**Films with (010) faces: band gap, ionisation energy and electron affinity**

Here we turn to 10 films with (010) faces, whose band gap, ionisation energy and electron affinity were calculated with WC. All calculations were made in SIESTA 5.4.2, and the table below sets out the results. Before these calculations were made, the structures were relaxed with PBE, a different method.

```
crystal            crystal structure                    film  band gap (eV)  ionisation energy (eV)  electron affinity (eV)
LaSi(010)                       Pnma                   4.0 Å            0.2                   2.169                     2.0
ZnBi(010)                       Pbca                   8.1 Å            0.3                   4.298                     4.0
Si2Sn(010)                      Imm2        18.6 Å, H-capped            0.4                   4.366                     3.9
SiGe5(010)                      Imm2        12.1 Å, H-capped            0.7                   4.314                     3.6
Ge2SnTe2S(010)                    Cm                   8.4 Å            0.8                   4.737                     3.9
La2YSc3In3N9(010)                  –  7 Å, La at the surface            1.1                   3.239                     2.1
K2Au2GeSe4(010)                 Fddd                  14.0 Å            1.4                   5.007                     3.6
Al2Ga2AsP3(010)                   Cm                   3.9 Å            2.0                   5.654                     3.7
CsPbI3(010)                     Pnma                   4.9 Å            3.1                   5.862                     2.7
HfTiO4(010)                   P2_1/m                   5.5 Å            3.6                   7.233                     3.7
```

As a broad tendency, the crystals with the larger band gap are also those with the higher ionisation energy, but the tendency admits exceptions. Compare La2YSc3In3N9(010) with Si2Sn(010). The band gap is 1.1 eV for La2YSc3In3N9(010) and 0.4 eV for Si2Sn(010), so that of La2YSc3In3N9(010) is larger. Even so, the ionisation energy of La2YSc3In3N9(010), 3.239 eV, is lower than that of Si2Sn(010), 4.366 eV. Of all the crystals in the table, HfTiO4(010) has the highest ionisation energy, 7.233 eV, and LaSi(010) the lowest, 2.169 eV. Averaged over the 3 crystals that contain silicon, the ionisation energy comes to 3.616 eV, compared with 5.147 eV for the rest.